The minimum optical phonon frequency and band gap of 8 crystals of space group R3m have been calculated with PBE+D3(BJ), using GPAW. The results are collected in the following table.

| crystal | min. optical phonon at Γ (cm⁻¹) | band gap (eV) |
|---|---|---|
| Al2PN | 149 | 0.000 |
| InS | 46 | 0.752 |
| SnPbAsP | 32 | 0.518 |
| SbAsTe2S | 48 | 0.332 |
| SbAsTeSe2 | 52 | 0.290 |
| Mg2AsI | 41 | 0.837 |
| SiPbAs2 | 31 | 0.000 |
| Mg2BiBr | 33 | 0.000 |

No consistent trend of the minimum optical phonon frequency with the band gap could be identified in the table.

With PBE+D3(BJ), band gaps are usually obtained that are smaller than the measured values.